## Calculated formation energy and lattice parameter a for crystals of the Cu3Au type

The following table gives formation energy and lattice parameter a for 10 crystals of the Cu3Au type, as calculated by VASP 6.6.1 at the r2SCAN level. Mean atomic mass is derived from the formula, not from the calculations.

```
crystal  formation energy (eV/atom)  a (Å)  mean atomic mass (u)
YIn3                        -0.5405  4.617                   108
YGa3                        -0.5535  4.247                    75
YAl3                        -0.4476  4.241                    42
Cd3Pd                       -0.2333  4.206                   111
MgAg3                       -0.1303  4.119                    87
Nb3Si                       -0.2829  4.079                    77
LuPt3                       -1.1196  4.059                   190
Pd3Pt                       -0.0187  3.918                   129
GaIr3                       -0.0571  3.853                   162
V3Zn                         0.0262  3.773                    55
```

- Lattice parameter a: maximum 4.617 Å for YIn3, minimum 3.773 Å for V3Zn.
- Lattice parameter a and formation energy tend to move in opposite directions across the table.
- The tendency does not hold for YAl3 compared with LuPt3. Although YAl3 has the larger lattice parameter a (4.241 Å, against 4.059 Å for LuPt3), its formation energy of -0.4476 eV/atom is higher than the -1.1196 eV/atom of LuPt3.
- In the series YAl3 4.241 Å, YGa3 4.247 Å, YIn3 4.617 Å, one element is replaced by the next heavier member of its group, and lattice parameter a rises at each step.